For 14 crystals of space group Cmmm we collect here the densities of states near the Fermi level, obtained from calculations with HSE06 in VASP 6.6.1. All structures were first relaxed with r2SCAN and then used as they were. Unlike the other columns, the mean atomic mass is not calculated but read off from the formula.

```
crystal	DOS within 0.2 eV of the Fermi level (states/eV per atom)	mean atomic mass (u)
TiMo	0.827	71.91
AuPt3	0.714	195.55
NbMo	0.528	94.43
AlMo	0.373	61.47
WMo	0.357	139.90
NbAl	0.316	59.94
TaAl	0.289	103.97
Al3Ni5	0.273	46.80
Al3Pd5	0.249	76.63
Zr4CN3	0.241	52.37
Al3Pt5	0.238	132.04
Hf4CN3	0.216	96.00
Na3SbTe4	0.192	87.64
MgHg3O4	0.059	86.26
```

The density of states near the Fermi level spans a range from 0.059 states/eV per atom for MgHg3O4 to 0.827 states/eV per atom for TiMo. Knowing the mean atomic mass of a crystal here tells us little about its density of states near the Fermi level, since the two do not appear to be related in any clear way.